## Comparing Fermi velocity, lattice parameter a and density of states near the Fermi level in crystals of the CdI2 type

The table below lists the Fermi velocity, lattice parameter a and density of states near the Fermi level of 8 crystals of the CdI2 type. All values were calculated with PBE in VASP 6.6.1.

| crystal | mean Fermi velocity (×10⁵ m/s) | a (Å) | DOS within 0.2 eV of the Fermi level (states/eV per atom) |
|---|---|---|---|
| MgAl2 | 11.561 | 2.984 | 0.366 |
| LiAu2 | 11.765 | 2.887 | 0.260 |
| Sc2C | 2.082 | 3.327 | 0.905 |
| PtBi2 | 8.241 | 4.169 | 0.631 |
| CoCu2 | 4.017 | 2.518 | 0.760 |
| LiAg2 | 10.956 | 2.920 | 0.295 |
| Pd2Pt | 2.931 | 2.787 | 2.035 |
| LiCu2 | 9.322 | 2.592 | 0.301 |

If we compare the density of states near the Fermi level with the lattice parameter a, no clear pattern appears. Knowing one of them here does not tell us much about the other. Of all the crystals in the table, PtBi2 has the largest lattice parameter a, at 4.169 Å, and CoCu2 has the smallest lattice parameter a, at 2.518 Å.